# Crystals that contain oxygen: net spin moment per atom and band gap on the k-point mesh

Calculations with r2SCAN, performed in VASP 6.6.1, yield the net spin moment per atom and band gap on the k-point mesh of the 17 crystals that contain oxygen listed below. The geometries on which these values rest were obtained by relaxation with PBE+U. Zero stands for any gap under 0.1 eV. The mean atomic mass is determined by the formula alone and requires no calculation.

| crystal | net moment per atom (μB) | gap on the k-point mesh (eV) | mean atomic mass (u) |
|---|---|---|---|
| LiMn2Cr3O8 (R-3m) | 1.2 | 0.00 | 28.6 |
| Fe2Ir2O7 (Fd-3m) | 1.0 | 0.00 | 55.3 |
| MnCrSb2O6 (R3) | 0.7 | 0.00 | 44.6 |
| Cr2WO6 (P4_2/mnm) | 0.7 | 0.72 | 42.6 |
| Y3Cr5GeO14 (P3) | 0.7 | 1.23 | 35.8 |
| La8Mn4O17 (C2) | 0.6 | 0.67 | 55.3 |
| NaTi2V6O13 (P1) | 0.4 | 0.30 | 28.7 |
| LiCr2Te2O10 (C2/m) | 0.3 | 0.00 | 35.1 |
| K2Hf4Cr2O13 (C2/m) | 0.2 | 0.38 | 52.6 |
| Cs2NiP2O7 (Cc) | 0.2 | 2.00 | 41.5 |
| V7HgO12 (C2/m) | 0.0 | 0.00 | 37.5 |
| Sr6Cr5PtO18 (P3m1) | 0.0 | 0.00 | 42.3 |
| Na3V5O14 (P31m) | 0.0 | 2.34 | 24.9 |
| Ba2VCrO5 (Cc) | 0.0 | 0.40 | 50.8 |
| MnCu2O3 (Pmmn) | 0.0 | 0.00 | 38.3 |
| Li2V3TeO8 (P6_3mc) | 0.0 | 0.46 | 30.2 |
| Sr3CrMoO7 (I4mm) | 0.0 | 0.10 | 43.6 |

A similar mean atomic mass does not imply a similar band gap on the k-point mesh. For Cs2NiP2O7 and Sr6Cr5PtO18 the mean atomic mass is 41.5 u and 42.3 u, while the band gap on the k-point mesh is 2.00 eV and 0.00 eV. The mean atomic mass gives no reliable indication of the band gap on the k-point mesh in this set.